In this exercise we look at 9 crystals that contain boron. Their mean nearest-neighbour distance, maximum zone-centre phonon frequency without LO shift, band gap and density were calculated with r2SCAN+D4, using the unnamed code, and are listed in the table.

| crystal | structure | mean nearest-neighbour distance (Å) | max. phonon at Γ, no LO shift (cm⁻¹) | band gap (eV) | density (g/cm³) |
|---|---|---|---|---|---|
| CuBC4N4 | P-43m | 1.2713 | 2320 | 3.5 | 1.91 |
| B2PN | P-6m2 | 1.6789 | 1367 | 0.6 | 2.07 |
| Al3BP4 | P-43m | 2.1666 | 578 | 1.3 | 2.49 |
| SiBPN4 | R3 | 1.4918 | 1403 | 4.8 | 2.56 |
| Al3BN4 | P-43m | 1.7359 | 791 | 4.0 | 3.35 |
| BN | wurtzite | 1.5577 | 1149 | 5.7 | 3.52 |
| Ga2BP3 | Imm2 | 2.1060 | 699 | 1.0 | 3.99 |
| Al3BAs4 | P-43m | 2.2619 | 527 | 0.8 | 4.01 |
| B2Te5 | I4/m | 2.3873 | 637 | 0.9 | 5.87 |

Of all the crystals listed, CuBC4N4 has the highest maximum zone-centre phonon frequency without LO shift (2320 cm⁻¹) and Al3BAs4 the lowest (527 cm⁻¹). On the whole, the maximum zone-centre phonon frequency without LO shift is lower where the mean nearest-neighbour distance is larger. B2PN goes against this tendency. Its mean nearest-neighbour distance is larger than that of BN (1.6789 Å against 1.5577 Å), yet its maximum zone-centre phonon frequency without LO shift, 1367 cm⁻¹, is higher than the 1149 cm⁻¹ of BN.